Calculated band gap and mean nearest-neighbour distance of films that contain scandium

The table lists the band gap and mean nearest-neighbour distance of 8 films that contain scandium. All values were calculated with PBE in VASP 6.6.1.

| crystal | crystal structure | film | band gap (eV) | mean nearest-neighbour distance (Å) |
|---|---|---|---|---|
| YSc2GaIn2N6(110) | – | 10 Å, Ga at the surface | 0.5 | 2.160 |
| Sc4InN5(100) | I4/m | 10.8 Å | 1.2 | 2.159 |
| ScAlGa2O6(100) | – | 12 Å, Sc at the surface | 3.3 | 1.874 |
| Sc5InN6(100) | C2/m | 14.4 Å | 0.2 | 2.181 |
| YSc2Cu3(110) | – | 7 Å, Sc at the surface | 0.0 | 2.829 |
| Sc2GeTe3Se(100) | Imm2 | 8.7 Å | 0.5 | 2.708 |
| ScZn2(001) | I4_1/amd | 17.7 Å | 0.0 | 2.747 |
| Y2ScAlN4(11-20) | R-3m | 8.2 Å | 0.5 | 2.127 |

In most cases, a larger mean nearest-neighbour distance goes with a smaller band gap. Compare Sc4InN5(100) with Y2ScAlN4(11-20). The mean nearest-neighbour distance of Sc4InN5(100) is larger, at 2.159 Å against 2.127 Å. But its band gap is larger, at 1.2 eV against 0.5 eV. The mean nearest-neighbour distance is largest for YSc2Cu3(110), at 2.829 Å, and smallest for ScAlGa2O6(100), at 1.874 Å.